Below are 13 films that contain nitrogen. The band gap and ionisation energy shown for them are rev-vdW-DF2 results from CP2K 2026.2. The structures were relaxed beforehand. That was done with PBEsol.

| crystal | crystal structure | film | band gap (eV) | ionisation energy (eV) |
|---|---|---|---|---|
| Sc2InN3(10-10) | P-3m1 | 8.4 Å | 0.2 | 3.9 |
| Sc3In2N5(100) | C2/m | 18.6 Å | 0.2 | 4.1 |
| InAlN2(110) | I-42d | 8.3 Å | 0.9 | 5.4 |
| CaScTlN2(11-20) | R3m | 5.1 Å | 1.1 | 3.9 |
| Sc4InN5(001) | I4/m | 6.8 Å | 1.2 | 4.2 |
| ScInN2(010) | Cm | 8.9 Å | 1.2 | 4.7 |
| Si3N4(0001) | P6_3/m | 4.4 Å | 1.2 | 6.0 |
| MgSnN2(11-20) | P3m1 | 3.4 Å | 1.3 | 5.8 |
| ScAlN2(010) | Cm | 15.4 Å | 1.9 | 4.2 |
| TaNO(001) | C2/m | 6.4 Å | 2.0 | 6.2 |
| Ga3AlN4(11-20) | P3m1 | 6.3 Å | 2.0 | 6.1 |
| MgSiN2(110) | I-42d | 8.1 Å | 2.5 | 5.6 |
| CsCSN(100) | Pnma | 4.0 Å | 3.9 | 5.7 |

Now split the table. 6 crystals contain scandium. Their mean ionisation energy is 4.2 eV. The others average 5.8 eV. Put the ionisation energy next to the band gap. Where the ionisation energy is higher, the band gap is mostly larger as well.

Compare Si3N4(0001) with ScAlN2(010). The ionisation energy is 6.0 eV for Si3N4(0001) and 4.2 eV for ScAlN2(010). The band gap is 1.2 eV for Si3N4(0001) and 1.9 eV for ScAlN2(010). So here the trend breaks, since the band gap of Si3N4(0001) is smaller. Here is another exception. InAlN2(110) has the higher ionisation energy, 5.4 eV against 4.2 eV for Sc4InN5(001). Still, its band gap is smaller: 0.9 eV against 1.2 eV.